The density of states near the Fermi level and net spin moment per atom in this table come from r2SCAN calculations in VASP and cover 9 crystals that contain carbon. The crystal structures were relaxed with PBEsol before these calculations.

```
crystal            DOS within 0.2 eV of the Fermi level (states/eV per atom)  net moment per atom (μB)
Mn3GeC (Pm-3m)                                                         0.937                       1.5
FeCO3 (R-3c)                                                           0.812                       0.8
NbMnC (I-4m2)                                                          0.609                       0.9
Nb2Cr2C3 (I4/mmm)                                                      0.558                       0.5
TiSnPbC (P3m1)                                                         0.535                       0.3
Ti3Ta3C4 (P3m1)                                                        0.394                       0.2
VC (WC type)                                                           0.355                       0.4
SrFeCO2 (P4/mmm)                                                       0.240                       0.4
Hf4CrCN4 (R3m)                                                         0.233                       0.2
```

Crystals with a higher density of states near the Fermi level mostly have a larger net spin moment per atom as well, though not in every case. One exception is Ti3Ta3C4: its density of states near the Fermi level is higher than that of SrFeCO2 (0.394 states/eV per atom against 0.240 states/eV per atom), yet its net spin moment per atom is smaller (0.2 μB against 0.4 μB).